**Films that contain aluminium: density of states near the Fermi level and work function**

The table below lists the density of states near the Fermi level and work function of 9 films that contain aluminium. I calculate all values with WC in Quantum ESPRESSO 7.5. Before these calculations, PBEsol serves to relax the crystal structures.

| crystal | crystal structure | film | DOS within 0.2 eV of the Fermi level (states/eV per atom) | work function (eV) |
|---|---|---|---|---|
| Al3Cd2B10(11-20) | – | 8 Å, Cd at the surface | 0.2 | 4.4 |
| Mn3Al3Ir2(0001) | – | 8 Å, Al at the surface | 0.9 | 4.7 |
| Al3Rh(111) | Cu3Au type | 8.9 Å | 0.4 | 4.4 |
| TaAlNiRu(110) | P4mm | 8.4 Å | 0.7 | 4.5 |
| AlAu(001) | – | 12 Å, Al at the surface | 0.3 | 4.3 |
| Y2AlNi2(100) | Immm | 8.3 Å | 0.9 | 3.6 |
| Al4RuMo(010) | Cmmm | 16.9 Å | 0.6 | 3.8 |
| AlB2(10-11) | P6/mmm | 12.2 Å | 0.1 | 4.5 |
| Al3Au4Sn(001) | – | 12 Å, Sn at the surface | 0.4 | 4.3 |

Sorting by density of states near the Fermi level does not bring the work function into any clear order in this set. Of all the crystals here, Mn3Al3Ir2(0001) comes out with the largest work function (4.7 eV), while Y2AlNi2(100) has the smallest (3.6 eV).